# The formation energy and density of crystals that contain sulfur

Here I collect 11 crystals that contain sulfur and give their formation energy and density, each calculated with PBEsol+D3(BJ) using GPAW.

| crystal | structure | formation energy (eV/atom) | density (g/cm³) |
|---|---|---|---|
| K2Ga2TeSO2 | Pmm2 | -1.1487 | 3.829 |
| NaLiS2 | P3m1 | -1.0201 | 2.166 |
| ZnGa2S4 | I-4 | -0.8391 | 3.988 |
| ZnGa2S4 | P-42m | -0.8354 | 4.003 |
| GaInS2 | R3m | -0.6465 | 4.610 |
| CdPbS2 | R-3m | -0.6410 | 7.346 |
| ZnPbS2 | R-3m | -0.6094 | 7.137 |
| Al4TeSe2S | P3m1 | -0.5428 | 3.681 |
| Ga8Te2Se3S3 | P3m1 | -0.4979 | 5.103 |
| Ga4TeSe2S | P3m1 | -0.4775 | 5.247 |
| HgPbS2 | R-3m | -0.4224 | 8.874 |

As a tendency, the formation energy and the density rise together in this table. The tendency does not hold for Al4TeSe2S and ZnGa2S4 (P-42m). The formation energy of Al4TeSe2S is -0.5428 eV/atom and that of ZnGa2S4 (P-42m) is -0.8354 eV/atom, but the density of Al4TeSe2S, 3.681 g/cm³, is lower than the 4.003 g/cm³ of ZnGa2S4 (P-42m).

The tendency is likewise broken by Ga8Te2Se3S3 and CdPbS2: the formation energy is higher for Ga8Te2Se3S3 (-0.4979 eV/atom) than for CdPbS2 (-0.6410 eV/atom), but the density is lower for Ga8Te2Se3S3 (5.103 g/cm³) than for CdPbS2 (7.346 g/cm³). The density ranges from 2.166 g/cm³ for NaLiS2 to 8.874 g/cm³ for HgPbS2.